The following table gives the minimum direct gaps of 13 crystals that contain sulfur. The values are results of HSE06+D3(BJ) calculations carried out in VASP. The crystal structures had been relaxed beforehand with PBEsol. The mean atomic mass is not a calculated result. It follows directly from the chemical formula.

<table>
<tr><th>crystal</th><th>mean atomic mass (u)</th><th>minimum direct gap (eV)</th></tr>
<tr><td>Hg3SeS2 (I-4m2)</td><td>124.1</td><td>0.205</td></tr>
<tr><td>BiSbTe2S (Cm)</td><td>123.6</td><td>0.535</td></tr>
<tr><td>CdHgSeS (P3m1)</td><td>106.0</td><td>0.809</td></tr>
<tr><td>Cd2TeS (P3m1)</td><td>96.1</td><td>0.905</td></tr>
<tr><td>Zn2Hg2SeS3 (P3m1)</td><td>88.4</td><td>0.795</td></tr>
<tr><td>Sn2Se3S (C2)</td><td>84.4</td><td>2.146</td></tr>
<tr><td>CuBiS2 (Pnma)</td><td>84.2</td><td>1.412</td></tr>
<tr><td>CdS (wurtzite)</td><td>72.2</td><td>2.278</td></tr>
<tr><td>Ge2Se3S (C2)</td><td>69.0</td><td>2.658</td></tr>
<tr><td>Zn5SnS6 (P3m1)</td><td>53.2</td><td>1.350</td></tr>
<tr><td>RbNaS (P4/nmm)</td><td>46.8</td><td>3.572</td></tr>
<tr><td>Mg3SeS2 (I-4m2)</td><td>36.0</td><td>4.041</td></tr>
<tr><td>ZnBeS2 (P-4m2)</td><td>34.6</td><td>4.166</td></tr>
</table>

The minimum direct gap ranges from 0.205 eV for Hg3SeS2 to 4.166 eV for ZnBeS2. Sorting the table by minimum direct gap shows the mean atomic mass decreasing for the most part. The tendency fails for Sn2Se3S relative to Zn5SnS6: the minimum direct gap is larger for Sn2Se3S (2.146 eV, as against 1.350 eV), whereas the mean atomic mass is higher (84.4 u, as against 53.2 u).